### Comparison of band gaps across crystals that contain zinc

For 19 crystals that contain zinc, the band gaps were calculated with optB88-vdW, using VASP, and the results are collected in the following table. The crystal structures had been relaxed with r2SCAN before these calculations were made. No calculation is needed for the mean atomic mass, which is determined by the formula of each crystal.

| crystal | structure | mean atomic mass (u) | band gap (eV) |
|---|---|---|---|
| Zn3PbTe4 | Pm-3m | 114.2 | 0.000 |
| Zn2Cd3Te5 | R3m | 110.6 | 0.557 |
| ZnPbSe2 | P4/mmm | 107.6 | 0.000 |
| ZnSnSb2 | I-42d | 106.9 | 0.000 |
| Y4Zn2CuIr | R-3m | 92.8 | 0.000 |
| Zn3PbSe4 | Pm-3m | 89.9 | 0.000 |
| Zn2CdTe2S | Cm | 88.4 | 0.601 |
| Zn3Sb2 | Pn-3m | 87.9 | 0.000 |
| ZnSnP2 | I-42d | 61.5 | 0.754 |
| Zn5PbS6 | P3m1 | 60.5 | 0.465 |
| ZnCdSn4O10 | Amm2 | 50.8 | 0.768 |
| ZnGeP2 | I-42d | 50.0 | 1.223 |
| ZnCu2GeS4 | Ama2 | 49.2 | 0.000 |
| ZnS | R3m | 48.7 | 2.122 |
| ZnGeN2 | Pna2_1 | 41.5 | 1.904 |
| MgZn4S3O2 | Imm2 | 41.4 | 0.884 |
| ZnSiP2 | I-42d | 38.9 | 1.387 |
| MgZn4O5 | Imm2 | 36.6 | 1.190 |
| V2ZnO6 | C2/m | 29.3 | 2.155 |

The series ZnSiP2 1.387 eV, ZnGeP2 1.223 eV, ZnSnP2 0.754 eV may be considered. A single element is replaced by the next one down its group each time, and the band gap is found to decrease at every step. If the crystals are compared pairwise, the one with the higher mean atomic mass mostly has the smaller band gap. An exception to this is found in Zn2CdTe2S and ZnCu2GeS4. The mean atomic mass of Zn2CdTe2S is higher (88.4 u against 49.2 u), yet its band gap is larger, at 0.601 eV compared with 0.000 eV.